This memo covers 7 crystals of three elements. For each, band gap, effective hole mass and effective electron mass were calculated with PBEsol, using VASP.

| crystal | structure | band gap (eV) | hole mass (mₑ) | electron mass (mₑ) |
|---|---|---|---|---|
| Na3Ca2Cl7 | I4/mmm | 3.61 | 2.68 | 0.55 |
| Sr3TeO6 | R-3 | 3.26 | 1.96 | 0.45 |
| Si3GeO8 | Cmmm | 3.85 | 1.24 | 0.42 |
| LiBC | P6_3/mmc | 0.77 | 0.60 | 0.18 |
| Y4InN5 | R-3m | 0.64 | 0.45 | 0.30 |
| Zn8TeSe7 | R3m | 0.37 | 0.27 | 0.08 |
| Al2InAs3 | Cm | 1.04 | 0.20 | 0.08 |

Crystals with a larger effective electron mass mostly have a larger band gap as well. Compare Y4InN5 and Al2InAs3. Effective electron mass: 0.30 mₑ and 0.08 mₑ. Band gap: 0.64 eV and 1.04 eV. So Y4InN5 has the larger effective electron mass but the smaller band gap. The band gap ranges from 0.37 eV for Zn8TeSe7 to 3.85 eV for Si3GeO8.